# Crystals that contain phosphorus: density of states near the Fermi level, elastic constant C11, band gap and bulk modulus

Each row is one of 6 crystals that contain phosphorus. The columns give density of states near the Fermi level, elastic constant C11, band gap and bulk modulus. Every value was calculated with PBEsol, using Quantum ESPRESSO 7.5.

| crystal | structure | DOS within 0.2 eV of the Fermi level (states/eV per atom) | C11 (GPa) | band gap (eV) | bulk modulus (GPa) |
|---|---|---|---|---|---|
| CaRu2P2 | I4/mmm | 0.280 | 311.6 | 0.000 | 125 |
| InBP2 | P3m1 | 0.142 | 124.2 | 0.000 | 88 |
| Co2P | antifluorite | 0.509 | 475.6 | 0.000 | 251 |
| TaP | WC type | 0.152 | 310.0 | 0.000 | 217 |
| VP | NiAs type | 0.610 | 244.5 | 0.000 | 187 |
| AlP | rock salt | 0.333 | 206.3 | 0.000 | 109 |

The bulk modulus spans from 88 GPa for InBP2 to 251 GPa for Co2P. The elastic constant C11 and the bulk modulus tend to rise together. Crystals with a higher elastic constant C11 mostly have a higher bulk modulus. CaRu2P2 and TaP form an exception. CaRu2P2 has a higher elastic constant C11 (311.6 GPa against 310.0 GPa). Its bulk modulus is lower all the same (125 GPa against 217 GPa). By elastic constant C11, CaRu2P2 and TaP are almost equal, at 311.6 GPa and 310.0 GPa. By bulk modulus, they are not, at 125 GPa and 217 GPa.

PBEsol usually underestimates band gaps relative to measurement.